For 6 crystals that contain tungsten, the following table gives the volume per atom and density of states near the Fermi level. All values were calculated with rev-vdW-DF2, using CP2K.

```
crystal,structure,volume per atom (Å³),DOS within 0.2 eV of the Fermi level (states/eV per atom)
WBi2,I4/mcm,25.0,0.76
AlWB,Cmcm,11.6,0.20
WS2,P6_3mc,17.8,0.37
ReWS4,P-6m2,17.7,0.63
ZrHfWSe6,P3m1,23.6,0.26
Ta4WN5,P-6m2,10.6,0.24
```

- Of all the crystals listed, WBi2 has the largest volume per atom (25.0 Å³) and Ta4WN5 the smallest (10.6 Å³).
- By and large, volume per atom and density of states near the Fermi level rise together in this table, with a larger volume per atom usually meaning a higher density of states near the Fermi level.
- Compare ZrHfWSe6 with ReWS4. The volume per atom of ZrHfWSe6 is 23.6 Å³, that of ReWS4 17.7 Å³, and yet the density of states near the Fermi level of ZrHfWSe6 (0.26 states/eV per atom) is lower than that of ReWS4 (0.63 states/eV per atom).
- WS2 and ReWS4 have nearly the same volume per atom (17.8 Å³ and 17.7 Å³), but clearly different density of states near the Fermi level (0.37 states/eV per atom and 0.63 states/eV per atom).